For 12 films with (10-10) faces, the ionisation energy, band gap and electron affinity given here were computed with HSE06@PBE, using GPAW. Before these calculations, each structure was relaxed with LDA.

```
crystal,crystal structure,film,ionisation energy (eV),band gap (eV),electron affinity (eV)
SiC(10-10),wurtzite,"8.0 Å, H-capped",5.6,3.9,1.7
AlP(10-10),wurtzite,16.6 Å,6.1,2.6,3.6
Mg2ZnO3(10-10),P-3m1,5.1 Å,7.2,3.7,3.5
GaAs(10-10),–,"10 Å, As at the surface",5.2,1.7,3.6
K2BrCl(10-10),R-3m,3.8 Å,6.3,4.4,1.9
Cs2ZrF6(10-10),P-3m1,5.4 Å,8.9,8.4,0.6
MgS(10-10),P6_3mc,10.3 Å,6.8,3.6,3.2
GaP(10-10),wurtzite,9.9 Å,5.6,2.1,3.5
Al4As3P(10-10),–,"14 Å, P at the surface",5.9,2.3,3.6
InP(10-10),wurtzite,14.2 Å,5.5,1.7,3.8
SiGe3(10-10),P6_3mc,"13.6 Å, H-capped",4.7,1.3,3.4
CdTe(10-10),wurtzite,3.9 Å,5.7,2.5,3.1
```

The band gap and the electron affinity largely move against each other, and a smaller electron affinity is found mostly among the crystals whose band gap is larger. Among the crystals that break the pattern are AlP(10-10) and SiGe3(10-10), where a larger band gap for AlP(10-10) (2.6 eV against 1.3 eV) goes with a larger electron affinity (3.6 eV against 3.4 eV). No crystal here exceeds InP(10-10) in electron affinity, and none falls below Cs2ZrF6(10-10), whose value of 0.6 eV compares with 3.8 eV for InP(10-10).